For 16 point defects in crystals that contain barium, the maximum shift of a host atom and outward shift of the neighbours were calculated with PBEsol, using VASP, and are listed below.

```
crystal,crystal structure,defect,max. shift of a host atom (Å),mean outward shift of neighbours (Å)
BaB2S4,Cc,"B vacancy (3-fold site), cell of 27 atoms",1.06,-0.211
Ba2ZrTiO6,Amm2,"Zr-on-Ba antisite, cell of 30 atoms",0.46,-0.046
BaSrSi4,P2/m,"Si vacancy (site 1 of 2), cell of 23 atoms",0.34,-0.241
BaNb2PbO6,P4/mmm,"Ba vacancy, cell of 39 atoms",0.27,0.047
Ba2LaTaCu2O8,P4/mmm,"Ta-on-Cu antisite, cell of 28 atoms",0.25,-0.065
Ba2IrO4,I4/mmm,"O vacancy (next to 1 Ir), cell of 34 atoms",0.25,0.180
Ba3HfTi2O9,Cm,"O vacancy (site 1 of 6), cell of 29 atoms",0.22,0.190
Ba3NaN,P6_3/mmc,"N vacancy, cell of 29 atoms",0.22,0.211
Ba2ZrSnO6,P4/mmm,"O vacancy (next to 2 Zr), cell of 29 atoms",0.16,0.057
BaMoO3,cubic perovskite,"Mo vacancy, cell of 39 atoms",0.14,0.141
Ba3ZrTi2O9,Cmm2,"O vacancy (next to 1 Ti and 1 Zr), cell of 29 atoms",0.14,0.120
Ba2TiPbO6,Fm-3m,"Ba vacancy, cell of 29 atoms",0.11,0.073
BaAgAs,P6_3/mmc,"Ag vacancy, cell of 23 atoms",0.09,0.013
BaNaBi,P-62m,"Bi vacancy (next to 6 Ba and 3 Na), cell of 26 atoms",0.08,0.032
BaSrPt2As2,P-3m1,"Ba vacancy, cell of 23 atoms",0.07,0.019
BaNbO3,cubic perovskite,"Ba vacancy, cell of 39 atoms",0.04,0.038
```

The outward shift of the neighbours is largest for the N vacancy in Ba3NaN, at 0.211 Å, and smallest for the Si vacancy in BaSrSi4, at -0.241 Å. The table shows no clear relation between the outward shift of the neighbours and the maximum shift of a host atom.